# Calculated distance to the site's neighbours and change in volume per atom of point defects in crystals that contain sodium

Here are the distance to the site's neighbours and change in volume per atom of 12 point defects in crystals that contain sodium, as obtained from r2SCAN calculations with VASP.

| crystal | crystal structure | defect | mean distance to neighbours (Å) | change in volume (%) |
|---|---|---|---|---|
| NaGe5 | P-42_1m | 10% In | 2.9351 | 4.7 |
| NaReO4 | I4_1/a | 6.25% N | 1.7988 | 0.4 |
| NaFeO2 | C2/m | Ba-doped, cell of 32 atoms | 2.5122 | 5.7 |
| K3NaCr2O8 | P-3m1 | Sr-doped, cell of 28 atoms | 2.4141 | -2.0 |
| KNaAl2Ge2 | P4mm | 12.5% Si | 2.5547 | -0.5 |
| Na3BiO4 | P2/c | Hg-doped, cell of 32 atoms | 2.4346 | 2.7 |
| NaBiO3 | R-3 | Ag-doped, cell of 30 atoms | 2.4584 | 0.6 |
| NaNO2 | Imm2 | 25% C | 1.2437 | 1.1 |
| NaAlSi | P4/nmm | 6.25% Mg | 3.2680 | -0.9 |
| NaIO2F2 | Cmcm | Pb-doped, cell of 24 atoms | 2.4366 | 7.2 |
| Na5H7Se4O18 | P-1 | S-doped, cell of 34 atoms | 1.3444 | 6.2 |
| Na2MgSe2 | Ibam | P-doped, cell of 30 atoms | 2.9270 | -0.3 |

Sorting by distance to the site's neighbours does not put the change in volume per atom in any recognizable order. NaAlSi with 6.25% Mg has the largest distance to the site's neighbours in the table at 3.2680 Å, and NaNO2 with 25% C the smallest distance to the site's neighbours at 1.2437 Å. A close match in distance to the site's neighbours does not mean a close change in volume per atom. NaGe5 with 10% In and P-doped Na2MgSe2 have 2.9351 Å and 2.9270 Å, but 4.7 % and -0.3 %. For the 8 crystals that contain oxygen, the mean distance to the site's neighbours comes to 2.0804 Å, compared with 2.9212 Å for all other entries.